I computed the mean nearest-neighbour distance and shear modulus for 18 crystals that contain sodium with PET-MAD-S 1.6, using UPET, and collect the results in the following table. I did not calculate the mean atomic mass. It is fixed by the chemical formula alone.

| crystal | structure | mean atomic mass (u) | mean nearest-neighbour distance (Å) | shear modulus (GPa) |
|---|---|---|---|---|
| NaLiSi4N6 | Cm | 18.9 | 1.7933 | 122 |
| NaLiNb2O4 | P-3m1 | 35.0 | 2.1580 | 94 |
| NaMgP | P4/nmm | 26.1 | 2.6926 | 37 |
| NaYS2 | R-3m | 44.0 | 2.7921 | 34 |
| NaZnP | P6_3mc | 39.8 | 2.4995 | 21 |
| NaAsF4 | R-3m | 29.0 | 2.1583 | 20 |
| NaLiCl2 | P4/mmm | 25.2 | 2.6953 | 19 |
| NaSn3 | Cu3Au type | 94.8 | 3.3286 | 16 |
| NaAgF2 | P4/mmm | 42.2 | 2.3958 | 14 |
| Ba2Na2CS | P-6m2 | 60.8 | 2.8277 | 14 |
| NaAgBr2 | P4/mmm | 72.7 | 2.9223 | 13 |
| Na4Au2SbAs | Amm2 | 85.3 | 2.8259 | 13 |
| Na2LiBr2Cl | P3m1 | 41.4 | 2.8028 | 12 |
| NaAuTe | P6_3/mmc | 115.9 | 2.9413 | 11 |
| Na2SrPbS4 | I-42m | 58.6 | 2.6364 | 11 |
| NaGaTe2 | I4/mcm | 87.0 | 2.8436 | 11 |
| CsNaGeBr6 | F-43m | 78.7 | 2.6968 | 6 |
| NaBr | P6_3/mmc | 51.4 | 2.8913 | 5 |

The shear modulus and the mean atomic mass tend to move in opposite directions: where the shear modulus is higher, the mean atomic mass is mostly lower. The tendency does not hold for NaSn3 and NaBr: although the shear modulus of NaSn3 (16 GPa) is higher than that of NaBr (5 GPa), the mean atomic mass of NaSn3 (94.8 u) is higher than that of NaBr (51.4 u). The shear modulus is highest for NaLiSi4N6, with 122 GPa, and lowest for NaBr, with 5 GPa. Of the crystals in the table, 4 contain lithium. Their mean shear modulus is 62 GPa, against 16 GPa for the remaining ones.